### Density of states near the Fermi level and volume per atom across crystals that contain oxygen

For this table we took 9 crystals that contain oxygen and ran PBE calculations in the unnamed code to get their density of states near the Fermi level and volume per atom. The densities from PBE were probably slightly low, since PBE usually gives volumes slightly larger than measured.

```
crystal,structure,DOS within 0.2 eV of the Fermi level (states/eV per atom),volume per atom (Å³)
NbVO4,Cmmm,0.560,11.140
TaO2,rutile,0.407,11.968
TaNbO4,Cmmm,0.506,12.001
SrNb2PbO6,P4/mmm,0.326,13.509
ZnSnO2,C2/m,0.124,13.896
CuGeO2,P4/nmm,0.299,14.630
Sr2NbPbO6,I4/m,0.217,14.941
MgCd2SnO4,P3m1,0.071,16.368
Y2BiO2,I4/mmm,0.125,20.517
```

Of all the crystals, NbVO4 had the highest density of states near the Fermi level, 0.560 states/eV per atom, and MgCd2SnO4 had the lowest density of states near the Fermi level, 0.071 states/eV per atom. When we lined up density of states near the Fermi level against volume per atom, the crystals with a higher density of states near the Fermi level mostly had a smaller volume per atom, though not in every case. An exception we marked was Sr2NbPbO6. Its density of states near the Fermi level of 0.217 states/eV per atom was higher than the 0.124 states/eV per atom of ZnSnO2, but its volume per atom of 14.941 Å³ came out larger than the 13.896 Å³ of ZnSnO2. ZnSnO2 had a density of states near the Fermi level of 0.124 states/eV per atom and Y2BiO2 one of 0.125 states/eV per atom, nearly equal, yet the volume per atom of ZnSnO2 was 13.896 Å³ and that of Y2BiO2 was 20.517 Å³. When we split the table, the 4 crystals that contain niobium averaged a density of states near the Fermi level of 0.402 states/eV per atom and the rest one of 0.205 states/eV per atom.